Computed band gaps of selected crystals that contain oxygen

The table below lists the band gaps of 10 crystals that contain oxygen, calculated with LDA in GPAW 26.7.0. Before these calculations, the structures were relaxed with PBEsol. The mean atomic mass is taken from the formula of each crystal, not from the calculations.

\begin{tabular}{lrr}
\hline
crystal & mean atomic mass (u) & band gap (eV) \\
\hline
Sr2VMnO6 (P4/mmm) & 38 & 0.00 \\
MgZn2Cd3O6 (P3m1) & 49 & 0.00 \\
GeSnO2 (P4mm) & 56 & 0.56 \\
GaInO2 (R3m) & 54 & 0.00 \\
Si2GeSnO8 (P3m1) & 31 & 2.49 \\
GaAgO2 (R-3m) & 52 & 0.64 \\
CdSnO2 (Cm) & 66 & 0.82 \\
Ba2CoCuO6 (P-3m1) & 49 & 0.00 \\
Ta2O5 (I4/mmm) & 63 & 1.52 \\
MgGa4CdO8 (R3m) & 39 & 1.36 \\
\hline
\end{tabular}

The 3 crystals that contain tin have a mean band gap of 1.29 eV, and the others one of 0.50 eV. No clear connection between the band gap and the mean atomic mass can be seen among these crystals.